Change in volume per atom, maximum gap near the Fermi level and distance to the site's neighbours across chlorine-doped crystals

I ran PBEsol calculations in VASP on 12 chlorine-doped crystals, and the table below collects their change in volume per atom, maximum gap near the Fermi level and distance to the site's neighbours.

```
crystal     crystal structure                                                             defect  change in volume (%)  max. gap near the Fermi level (eV)  mean distance to neighbours (Å)
Zr2SN2               P6_3/mmc                                         Cl-doped, cell of 30 atoms                   1.0                               0.577                            2.990
ZnCd3Se2S2               P3m1                                         Cl-doped, cell of 32 atoms                   1.1                               0.454                            2.739
MnS                      R-3m                                         Cl-doped, cell of 28 atoms                  -0.3                               0.606                            2.739
Mg3Te2S                  P3m1                                         Cl-doped, cell of 24 atoms                  -1.5                               1.374                            2.674
Zn2SeS                  P-4m2  Cl-doped, +2% biaxial strain in the (001) plane, cell of 32 atoms                   1.2                               1.398                            2.582
LaTaO4                 Cmc2_1                                         Cl-doped, cell of 24 atoms                   4.5                               3.127                            2.494
CoSbS                   P2_13                                         Cl-doped, cell of 24 atoms                   1.1                               0.374                            2.446
K2TaNbO6               P4/mmm                                         Cl-doped, cell of 30 atoms                   4.0                               1.639                            2.418
MgO                 rock salt                                         Cl-doped, cell of 32 atoms                   7.8                               4.069                            2.358
MgZnO2                  P-6m2                                         Cl-doped, cell of 32 atoms                   5.5                               1.085                            2.341
Al2O3                     R3m                                         Cl-doped, cell of 35 atoms                   5.6                               3.681                            2.325
LiF                  wurtzite                                         Cl-doped, cell of 36 atoms                   4.3                               6.546                            2.254
```

Of all entries, Cl-doped Zr2SN2 shows the largest distance to the site's neighbours, 2.990 Å. At the other end is Cl-doped LiF, with 2.254 Å. The distance to the site's neighbours and the change in volume per atom tend to move in opposite directions in this table.

Compare Cl-doped MgO with Cl-doped LiF: Cl-doped MgO has the larger distance to the site's neighbours (2.358 Å versus 2.254 Å), but a change in volume per atom (7.8 %) that is larger than that of Cl-doped LiF (4.3 %). Mean distance to the site's neighbours: 2.695 Å for the 6 crystals that contain sulfur, 2.365 Å for all others.